Calculations with PBE in GPAW gave the minimum direct gap and electron affinity of 8 films with (11-20) faces, which the table reports.

```
crystal          crystal structure   film  minimum direct gap (eV)  electron affinity (eV)
NaYF4(11-20)                  R-3m  3.9 Å                      6.7                   1.738
MgO(11-20)                P6_3/mmc  3.5 Å                      3.1                   2.474
GaInAs2(11-20)                P3m1  4.2 Å                      1.8                   3.650
Al3As2P(11-20)                P3m1  4.0 Å                      2.2                   3.718
ZnCd2Te3(11-20)               P3m1  6.9 Å                      1.5                   3.768
GaBAs2(11-20)                 P3m1  9.3 Å                      0.9                   4.151
InBP2(11-20)                  P3m1  7.3 Å                      1.0                   4.250
Hg2TeSe(11-20)                P3m1  6.9 Å                      1.0                   4.355
```

Hg2TeSe(11-20) shows the largest electron affinity in the table, 4.355 eV. The smallest electron affinity, 1.738 eV, belongs to NaYF4(11-20). Across the table, the electron affinity mostly decreases as the minimum direct gap increases. The tendency does not hold for Hg2TeSe(11-20) compared with GaBAs2(11-20). Although the minimum direct gap of Hg2TeSe(11-20) is larger, at 1.0 eV against 0.9 eV, its electron affinity of 4.355 eV is larger than the 4.151 eV of GaBAs2(11-20).